### Change in volume per atom and maximum gap near the Fermi level of point defects in crystals that contain barium

For 19 point defects in crystals that contain barium, I calculated change in volume per atom and maximum gap near the Fermi level with PBEsol in VASP 6.6.1, and the table collects them.

```
crystal	crystal structure	defect	change in volume (%)	max. gap near the Fermi level (eV)
Ba2SrTi3O9	P4mm	Ni-doped, cell of 30 atoms	-2.36	0.6
BaMoO4	I4_1/a	12.5% Sr	-1.49	4.0
Ba2CaWO6	I4/m	La-doped, cell of 30 atoms	-1.07	3.0
BaSnO3	cubic perovskite	Ca-doped, cell of 40 atoms	-0.86	1.1
BaSi2	Pnma	Ga-doped, cell of 24 atoms	-0.22	0.4
Ba2TaAlO6	P4/mmm	Ge-doped, cell of 40 atoms	-0.08	1.3
BaAg2SnS4	I222	Sb-doped, cell of 32 atoms	0.33	0.4
Ba2HfTiO6	P4mm	F-doped, cell of 30 atoms	0.37	2.6
Ba2TiPbO6	Fm-3m	Y-doped, cell of 30 atoms	0.41	1.1
BaS2	C2/c	Se-doped, cell of 24 atoms	0.84	1.3
Ba2ZrHfO6	P4/mmm	16.7% N	1.93	2.0
BaZrO3	cubic perovskite	16.7% N	2.01	1.7
BaBrF	P4/nmm	12.5% Te	2.09	3.3
BaLiF3	cubic perovskite	Zn-doped, cell of 40 atoms	2.80	6.4
BaSrTi2O6	Cm	Zr-doped, cell of 30 atoms	2.88	2.2
BaIF	P4/nmm	S-doped, cell of 24 atoms	3.54	2.9
Ba2TiSnO6	P4mm	8.33% F	4.14	2.0
BaWO4	I4_1/a	S-doped, cell of 24 atoms	4.33	3.3
Ba2NdNbO6	C2/m	16.7% P	11.54	0.5
```

Change in volume per atom and maximum gap near the Fermi level show no clear relation here. The largest change in volume per atom in the table belongs to Ba2NdNbO6 with 16.7% P at 11.54 %, and the smallest to Ni-doped Ba2SrTi3O9 at −2.36 %.